### Distance to the site's neighbours and density of states near the Fermi level of point defects in crystals that contain vanadium

The table below holds the distance to the site's neighbours and density of states near the Fermi level for 15 point defects in crystals that contain vanadium. All values are computed with PBEsol in the unnamed code.

```
crystal    crystal structure                      defect  mean distance to neighbours (Å)  DOS within 0.4 eV of the Fermi level (states/eV per atom)
ZrV2             cubic Laves                    12.5% Hf                             3.02                                                        1.7
VPt3              Cu3Au type  Ag-doped, cell of 32 atoms                             2.76                                                        1.0
V3Co                   Pm-3n  Pt-doped, cell of 32 atoms                             2.63                                                        1.1
V3Pt                   Pm-3n  Co-doped, cell of 32 atoms                             2.59                                                        1.2
VCrAs2                Pmc2_1                     6.25% P                             2.51                                                        0.8
Ta2V3Mn                 R-3m  Fe-doped, cell of 24 atoms                             2.44                                                        0.7
VMoB4                   Pmmm  Ti-doped, cell of 24 atoms                             2.34                                                        0.4
TiV3O8                  Cmmm  Cl-doped, cell of 24 atoms                             2.34                                                        0.4
Sr2VO4                I4/mmm  Bi-doped, cell of 35 atoms                             2.22                                                        0.3
Ti3VAl2C2               P3m1  Hf-doped, cell of 32 atoms                             2.19                                                        0.4
TiVMo2N4               P-3m1                     6.25% O                             2.17                                                        0.4
VWN2                    Imm2  Nb-doped, cell of 32 atoms                             2.17                                                        0.5
V2O3                    R-3c   F-doped, cell of 40 atoms                             2.11                                                        0.5
Mg2VO4                spinel  As-doped, cell of 28 atoms                             2.10                                                        0.3
VC                 rock salt                    6.25% Ti                             2.09                                                        0.5
```

In this table ZrV2 with 12.5% Hf reaches the largest distance to the site's neighbours, 3.02 Å, while VC with 6.25% Ti has the smallest distance to the site's neighbours, 2.09 Å. As a rule, the distance to the site's neighbours is larger where the density of states near the Fermi level is higher, though not in every case. VC with 6.25% Ti has a higher density of states near the Fermi level than Bi-doped Sr2VO4 (0.5 states/eV per atom against 0.3 states/eV per atom), yet its distance to the site's neighbours is smaller (2.09 Å against 2.22 Å). The tendency likewise fails for Nb-doped VWN2 against Ti-doped VMoB4. The density of states near the Fermi level is higher for Nb-doped VWN2 (0.5 states/eV per atom) than for Ti-doped VMoB4 (0.4 states/eV per atom), while the distance to the site's neighbours is smaller for Nb-doped VWN2 (2.17 Å) than for Ti-doped VMoB4 (2.34 Å). The 4 crystals that contain oxygen have a mean distance to the site's neighbours of 2.19 Å, the others one of 2.45 Å.